Computed minimum direct gap, formation energy and mean nearest-neighbour distance for crystals of space group R-3 that contain oxygen

In VASP, with LDA, the minimum direct gap, formation energy and mean nearest-neighbour distance were calculated for 13 crystals of space group R-3 that contain oxygen, and the table reports the results.

```
crystal        minimum direct gap (eV)  formation energy (eV/atom)  mean nearest-neighbour distance (Å)
Y3AlO6                            4.58                       −3.71                                2.071
ScAlO3                            4.54                       −3.67                                1.906
YAlO3                             4.74                       −3.62                                1.951
LuAlO3                            4.84                       −3.61                                1.938
LaAlO3                            4.16                       −3.47                                1.982
MgSiO3                            6.57                       −3.19                                1.804
Na2TaNbO6                         2.43                       −2.94                                2.040
Li2NbVO6                          1.49                       −2.75                                1.884
Ba6Na2BiAsO12                     2.12                       −2.48                                2.192
AlIn3O6                           1.86                       −2.26                                2.017
TaNbAg2O6                         1.39                       −2.24                                2.043
CaMg3O8                           3.35                       −2.17                                1.682
GaAuC2O6                          1.38                       −1.39                                1.469
```

Among these crystals, MgSiO3 has the largest minimum direct gap, at 6.57 eV, while GaAuC2O6 has the smallest, at 1.38 eV. The minimum direct gap and the formation energy tend to move in opposite directions: crystals with a larger minimum direct gap mostly show a lower formation energy. With a minimum direct gap of 6.57 eV, MgSiO3 exceeds ScAlO3 (4.54 eV) in this respect, yet the formation energy of MgSiO3, −3.19 eV/atom, is higher than that of ScAlO3, −3.67 eV/atom.